## Calculated mean nearest-neighbour distance and density of states near the Fermi level for films with (100) faces that contain nickel

We take 9 films with (100) faces that contain nickel and compare their mean nearest-neighbour distance and density of states near the Fermi level, calculated with r2SCAN using VASP.

| crystal | crystal structure | film | mean nearest-neighbour distance (Å) | DOS within 0.2 eV of the Fermi level (states/eV per atom) |
|---|---|---|---|---|
| La2InNi2(100) | P4/mbm | 3.8 Å | 2.5188 | 0.66 |
| TiNiGe2(100) | Pmn2_1 | 7.7 Å | 2.4562 | 0.56 |
| NiPdGe2(100) | Pmn2_1 | 3.5 Å | 2.4416 | 0.62 |
| AlNi(100) | C2/m | 21.4 Å | 2.4300 | 0.54 |
| NbNi3(100) | Pmmn | 4.2 Å | 2.4290 | 0.87 |
| NiPtGe2(100) | Pmn2_1 | 5.4 Å | 2.3692 | 0.52 |
| ZrNiP2(100) | P4/nmm | 5.4 Å | 2.3673 | 0.60 |
| NiPdSi2(100) | P2_1 | 9.0 Å | 2.3471 | 0.34 |
| NiAs2(100) | Pnnm | 11.8 Å | 2.3049 | 0.30 |

NbNi3(100) has the highest density of states near the Fermi level in the table, 0.87 states/eV per atom, while NiAs2(100) has the lowest, 0.30 states/eV per atom. A higher density of states near the Fermi level usually comes with a larger mean nearest-neighbour distance here, with some exceptions. Take NbNi3(100) and TiNiGe2(100): the density of states near the Fermi level is higher for NbNi3(100) (0.87 states/eV per atom against 0.56 states/eV per atom), but the mean nearest-neighbour distance is smaller (2.4290 Å against 2.4562 Å).